## Density, electronic permittivity, maximum zone-centre phonon frequency without LO shift and static permittivity of crystals of space group R-3m

Below are the density, electronic permittivity, maximum zone-centre phonon frequency without LO shift and static permittivity of 6 crystals of space group R-3m. The values are results of PBEsol calculations carried out with VASP 6.6.1.

<table>
<tr><th>crystal</th><th>density (g/cm³)</th><th>electronic relative permittivity</th><th>max. phonon at Γ, no LO shift (cm⁻¹)</th><th>static relative permittivity</th></tr>
<tr><td>YAgS2</td><td>5.3</td><td>8.4</td><td>273</td><td>26.9</td></tr>
<tr><td>AlAuS2</td><td>6.3</td><td>8.1</td><td>472</td><td>10.6</td></tr>
<tr><td>CaPbS2</td><td>5.3</td><td>7.7</td><td>251</td><td>26.3</td></tr>
<tr><td>SrMgSe2</td><td>4.5</td><td>6.2</td><td>253</td><td>14.2</td></tr>
<tr><td>Sr2AsBr</td><td>4.3</td><td>6.1</td><td>158</td><td>13.1</td></tr>
<tr><td>Sr2BBrN2</td><td>3.8</td><td>3.7</td><td>1729</td><td>7.8</td></tr>
</table>

AlAuS2 has the highest density (6.3 g/cm³) and Sr2BBrN2 the lowest (3.8 g/cm³). There is a tendency for the density to be higher in crystals whose electronic permittivity is higher.

This does not hold for YAgS2 and AlAuS2: YAgS2 has the higher electronic permittivity of the two, 8.4 compared with 8.1, while its density of 5.3 g/cm³ is lower than the 6.3 g/cm³ of AlAuS2. Of the crystals in the table, 3 contain sulfur. Their mean density is 5.6 g/cm³, while that of the others is 4.2 g/cm³.